The table lists the band gaps of 6 crystals of space group Pmn2_1 that contain tellurium, calculated with LDA in GPAW. Before these calculations, the structures were relaxed with PBE. The mean atomic mass column followed directly from each formula and was not calculated.

```
crystal,band gap (eV),mean atomic mass (u)
MgZnTe2,1.367,86.22
MgCdTe2,1.124,97.98
In2TeS,0.951,97.32
CdPbTe2,0.476,143.70
RuTeSe,0.389,102.55
MgMnTe2,0.382,83.61
```

Sorting by the mean atomic mass did not bring the band gap into any clear order here.

Measured band gaps are usually larger than those calculated with LDA.